# The density of states near the Fermi level, density and volume per atom of crystals that contain tantalum

Here are 16 crystals that contain tantalum with their density of states near the Fermi level, density and volume per atom. None of these numbers were measured. They come from r2SCAN+rVV10 calculations run in VASP. No calculation went into the mean atomic mass. The formula determines it.

```
crystal       structure  mean atomic mass (u)  DOS within 0.2 eV of the Fermi level (states/eV per atom)  density (g/cm³)  volume per atom (Å³)
TaN           NiAs type                 97.48                                                      0.237            15.06                  10.7
Ta2WCN2            Amm2                 97.63                                                      0.124            14.27                  11.4
TaSi               Cmmm                104.52                                                      0.385            11.19                  15.5
Ta2Nb2MoC5         R-3m                 70.37                                                      0.376            10.64                  11.0
TaMo3N4            R-3m                 65.60                                                      0.618            10.62                  10.3
TaNb4N5            R-3m                 62.26                                                      0.471             9.48                  10.9
TaSi2            I4/mmm                 79.04                                                      0.261             9.07                  14.5
TaGe        zinc blende                126.79                                                      0.678             8.59                  24.5
TaSe2               R3m                112.96                                                      0.752             8.40                  22.3
TaSiC2             Pmm2                 58.26                                                      0.297             8.39                  11.5
TiTaTe4           P-3m1                123.20                                                      0.552             7.44                  27.5
TaAl3            I4/mmm                 65.47                                                      0.134             6.99                  15.6
Ti4TaC5            R-3m                 43.25                                                      0.203             6.94                  10.3
ZrTaSe4           P-3m1                 98.01                                                      0.405             6.83                  23.8
TaTeF2           P4/mmm                 86.64                                                      0.535             6.53                  22.0
Ti5TaC4            P3m1                 46.83                                                      0.332             6.28                  12.4
```

Crystals with a larger volume per atom mostly have a higher mean atomic mass as well. The rule is not strict, though. The tendency does not hold for TaAl3 and TaN. With 15.6 Å³ against 10.7 Å³, TaAl3 has the larger volume per atom, but with 65.47 u against 97.48 u, its mean atomic mass is lower. Likewise, compare Ti5TaC4 with TaMo3N4. The volume per atom is 12.4 Å³ for Ti5TaC4 and 10.3 Å³ for TaMo3N4. The mean atomic mass is 46.83 u for Ti5TaC4 and 65.60 u for TaMo3N4. Here the crystal with the larger volume per atom has the mean atomic mass that is lower. Group the crystals by whether they contain nitrogen. The 4 that do have a mean volume per atom of 10.8 Å³. The others have 17.6 Å³.